The table below lists the mean nearest-neighbour distance and density of 11 crystals of space group C2, calculated with r2SCAN in VASP 6.6.1. The mean atomic mass follows from the chemical formula, so it does not depend on the calculations.

```
crystal        mean nearest-neighbour distance (Å)  density (g/cm³)  mean atomic mass (u)
Zr3Si3N8                                    1.7984            4.687                  33.6
Si8Ge2SnC                                   2.2230            3.551                  41.7
La3YTa2Nb2O16                               1.9745            6.730                  54.6
Cu4SiSn3P8                                  2.3077            4.569                  55.4
Zn2Cu2SiSn3P8                               2.3253            4.432                  55.6
TiMoSi2Ge2                                  2.5417            6.537                  57.5
Zr3Hf2VN6                                   2.2222            9.285                  63.8
Si3Ge5Pb2                                   2.4665            5.780                  86.2
Zn2Sn2SbAs3                                 2.5285            5.539                  89.3
La3YTe4O4                                   2.5136            6.495                  90.0
GaWP                                        2.4855           10.908                  94.8
```

With 2.5417 Å, the mean nearest-neighbour distance of TiMoSi2Ge2 is the largest in the table. That of Zr3Si3N8, 1.7984 Å, is the smallest. A crystal with a larger mean nearest-neighbour distance usually also has a higher mean atomic mass, with some exceptions. TiMoSi2Ge2 and GaWP run against this tendency. TiMoSi2Ge2 has the larger mean nearest-neighbour distance of the two (2.5417 Å and 2.4855 Å), while its mean atomic mass is lower (57.5 u and 94.8 u). The trend also fails for Cu4SiSn3P8 relative to Zr3Hf2VN6. Although the mean nearest-neighbour distance of Cu4SiSn3P8, at 2.3077 Å, is larger than the 2.2222 Å of Zr3Hf2VN6, the mean atomic mass of Cu4SiSn3P8 is lower, with 55.4 u compared with 63.8 u. TiMoSi2Ge2 and Zn2Sn2SbAs3 have nearly the same mean nearest-neighbour distance, 2.5417 Å and 2.5285 Å, but clearly different values of mean atomic mass, 57.5 u and 89.3 u.